Each row gives one of 11 crystals of four elements. The columns hold the transverse speed of sound, elastic constant C44 and formation energy, as calculated with SevenNet-0 in SevenNet 0.13.0.

| crystal | structure | transverse speed of sound (km/s) | C44 (GPa) | formation energy (eV/atom) |
|---|---|---|---|---|
| NaLaTi2O6 | Fm-3m | 4.34 | 84.96 | −3.04 |
| HfVW2N2 | P4mm | 2.56 | 84.34 | −0.70 |
| Ti3SnPb2O9 | P-3m1 | 3.36 | 81.43 | −2.29 |
| Hf2SiGeO8 | I-4 | 3.38 | 75.41 | −2.89 |
| TaWMoAs3 | P3m1 | 2.06 | 75.06 | −0.21 |
| SrSn2PbO6 | P4/mmm | 3.25 | 70.30 | −1.81 |
| Ba3Zr2NbO9 | P4/mmm | 3.62 | 70.05 | −3.11 |
| TiRuPb2O6 | Fm-3m | 2.14 | 28.27 | −1.64 |
| In2CuPSe2 | I-4m2 | 2.01 | 25.02 | −0.38 |
| Mg4TeSeS2 | R3m | 2.46 | 14.38 | −1.21 |
| Co2NiRuSi8 | R3m | 1.61 | 13.94 | −0.44 |

Crystals with a higher transverse speed of sound mostly have a higher elastic constant C44 as well. The tendency has exceptions. Ba3Zr2NbO9 has a higher transverse speed of sound than HfVW2N2, at 3.62 km/s against 2.56 km/s. Yet its elastic constant C44 is lower, at 70.05 GPa against 84.34 GPa. NaLaTi2O6 has the highest elastic constant C44 in the table, at 84.96 GPa. Co2NiRuSi8 has the lowest, at 13.94 GPa.